This table holds calculated electron affinity, ionisation energy and band gap for 6 sheets that contain oxygen. The method is LAK, the program VASP. Relaxation of the structures was done separately, with rev-vdW-DF2.

| crystal | form | electron affinity (eV) | ionisation energy (eV) | band gap (eV) |
|---|---|---|---|---|
| ScHO2 | 2 layers | 0.822 | 5.60 | 4.78 |
| PbO | single layer | 1.782 | 4.72 | 2.94 |
| PbHClO | 2 layers | 2.567 | 6.17 | 3.61 |
| PbC2O4 | single layer | 2.633 | 6.14 | 3.51 |
| PdSeO3 | single layer | 3.986 | 5.50 | 1.51 |
| ZnPtO2 | single layer | 4.669 | 5.86 | 1.19 |

The largest band gap in the table belongs to ScHO2, 4.78 eV, the smallest to ZnPtO2, 1.19 eV. As a rule, where the electron affinity is larger, the band gap is smaller. One exception is PbHClO. Its electron affinity is larger than that of PbO, 2.567 eV against 1.782 eV, but its band gap is larger, 3.61 eV against 2.94 eV.